Listed here are 8 crystals with the half-Heusler structure together with their minimum optical phonon frequency, maximum zone-centre phonon frequency without LO shift, elastic constant C12 and elastic constant C44, which were computed with LDA using ABINIT.

| crystal | min. optical phonon at Γ (cm⁻¹) | max. phonon at Γ, no LO shift (cm⁻¹) | C12 (GPa) | C44 (GPa) |
|---|---|---|---|---|
| NbFeAs | 238.1 | 293 | 142 | 101.9 |
| ZrCoP | 269.7 | 309 | 119 | 84.1 |
| NbFeBi | 185.8 | 253 | 101 | 44.1 |
| LiAgS | 162.7 | 282 | 55 | 25.6 |
| LiZnN | 358.2 | 494 | 53 | 85.8 |
| LiZnP | 246.0 | 386 | 42 | 65.4 |
| LiZnAs | 190.6 | 339 | 40 | 54.4 |
| LiCdBi | 117.5 | 219 | 33 | 23.4 |

In general, a higher elastic constant C44 goes along with a higher minimum optical phonon frequency in this set. The tendency does not hold for every pair. NbFeAs has the higher elastic constant C44 (101.9 GPa against 84.1 GPa for ZrCoP), yet its minimum optical phonon frequency of 238.1 cm⁻¹ is lower than that of ZrCoP, at 269.7 cm⁻¹. The elastic constant C44 decreases step by step along the series LiZnN 85.8 GPa, LiZnP 65.4 GPa, LiZnAs 54.4 GPa. Taken separately, the 5 crystals that contain lithium average 50.9 GPa in elastic constant C44, and the rest average 76.7 GPa. The elastic constant C44 is highest for NbFeAs, at 101.9 GPa, and lowest for LiCdBi, at 23.4 GPa.